For 12 point defects in crystals that contain molybdenum we calculated density of states near the Fermi level and substitution energy with PBE+D3(BJ), using the unnamed code, and collected the results in the table.

| crystal | crystal structure | defect | DOS within 0.4 eV of the Fermi level (states/eV per atom) | substitution energy (eV) |
|---|---|---|---|---|
| TaMoSe2S2 | P-6m2 | P-doped, cell of 24 atoms | 0.414 | 2.1 |
| VMo3S8 | Pmm2 | Re-doped, cell of 24 atoms | 0.282 | 1.1 |
| TaMo3Se2S6 | Pm | Br-doped, cell of 24 atoms | 0.154 | 0.1 |
| MoTe2 | P2_1/m | Se-doped, cell of 24 atoms | 0.364 | −0.5 |
| WMoTe4 | P2_1/m | Bi-doped, cell of 24 atoms | 0.366 | 1.0 |
| VMoS4 | P-6m2 | Cl-doped, cell of 24 atoms | 0.416 | 0.6 |
| TaMoS4 | P-6m2 | As-doped, cell of 24 atoms | 0.365 | 2.4 |
| TiPdMoS6 | Cm | Se-doped, cell of 27 atoms | 0.241 | 0.3 |
| TiReMo2S8 | Pmm2 | Se-doped, cell of 24 atoms | 0.445 | 0.5 |
| Nb2WMoS8 | Pmm2 | Ta-doped, cell of 48 atoms | 0.435 | −0.5 |
| NbMoS4 | Cm | Bi-doped, cell of 36 atoms | 0.405 | 1.8 |
| W3MoTe8 | Pm | As-doped, cell of 24 atoms | 0.308 | 0.4 |

For the density of states near the Fermi level, the two ends of the table are Br-doped TaMo3Se2S6 at 0.154 states/eV per atom and Se-doped TiReMo2S8 at 0.445 states/eV per atom. Knowing the density of states near the Fermi level of a crystal in this table tells little about its substitution energy. A close match in density of states near the Fermi level does not mean a close substitution energy: P-doped TaMoSe2S2 (0.414 states/eV per atom, 2.1 eV) and Cl-doped VMoS4 (0.416 states/eV per atom, 0.6 eV) show this.

The defects are neutral, and their energies refer to atoms exchanged with the pure elements.